We report the density and mean nearest-neighbour distance of 12 crystals that contain boron. All values were computed with PET-MAD-S 1.6+D3(BJ) in UPET 0.3.1.

| crystal | density (g/cm³) | mean nearest-neighbour distance (Å) |
|---|---|---|
| BSb (zinc blende) | 6.2 | 2.2620 |
| AlIn2BP4 (Cm) | 4.0 | 2.2165 |
| Al2B3As5 (Cm) | 4.5 | 2.1479 |
| BAs (zinc blende) | 5.3 | 2.0625 |
| BTe (P-3m1) | 5.6 | 1.9881 |
| BP (wurtzite) | 3.0 | 1.9549 |
| Al2BP2N (P3m1) | 2.8 | 1.9493 |
| Al2B2SbAsN2 (Pmm2) | 3.7 | 1.9059 |
| Ba3B2N4 (P2_12_12_1) | 4.7 | 1.8069 |
| Al5BN6 (P1) | 3.2 | 1.7288 |
| RbBF4 (Cmcm) | 2.7 | 1.6338 |
| AlB7P2N6 (Cm) | 2.4 | 1.5256 |

A higher density usually goes with a larger mean nearest-neighbour distance in this set. BTe and AlIn2BP4 run against this trend. BTe has the higher density (5.6 g/cm³ against 4.0 g/cm³). Yet its mean nearest-neighbour distance is smaller (1.9881 Å against 2.2165 Å).